We have now calculated the formation energy and minimum optical phonon frequency for 13 crystals that contain ruthenium, using SevenNet-0 in SevenNet 0.13.0, and the results are collected in the table.

| crystal | formation energy (eV/atom) | min. optical phonon at Γ (cm⁻¹) |
|---|---|---|
| SrZrRu2O6 (Fm-3m) | -1.442 | -361 |
| NiRuSi2 (Pmn2_1) | -0.599 | 97 |
| Fe2Ru (Fmmm) | 0.169 | 74 |
| KLaRu2O6 (P4/mmm) | -1.723 | 68 |
| TiCo2RuSi4 (R-3m) | -0.568 | 124 |
| IrRuO4 (Cmmm) | -0.918 | 128 |
| Ca2YRuO6 (C2/m) | -2.446 | 69 |
| PdRuSn8 (I-4c2) | -0.200 | 19 |
| Ca2HfRuO6 (P4/mmm) | -2.471 | -135 |
| Ba2RuSnO6 (P4/mmm) | -1.988 | 82 |
| RuWMo2 (Heusler) | -0.023 | 75 |
| NiRu2 (P-3m1) | 0.130 | 53 |
| Al2RhRu (P4/mmm) | -0.930 | 67 |

Put side by side, the minimum optical phonon frequency and formation energy values show no clear pattern.

The phonon frequencies below follow the usual convention, with imaginary frequencies listed as negative numbers. A structure with any of these is not stable in this form. Not every crystal in this list is known to be makeable, and calculations like these cannot tell us. Some exist only on paper.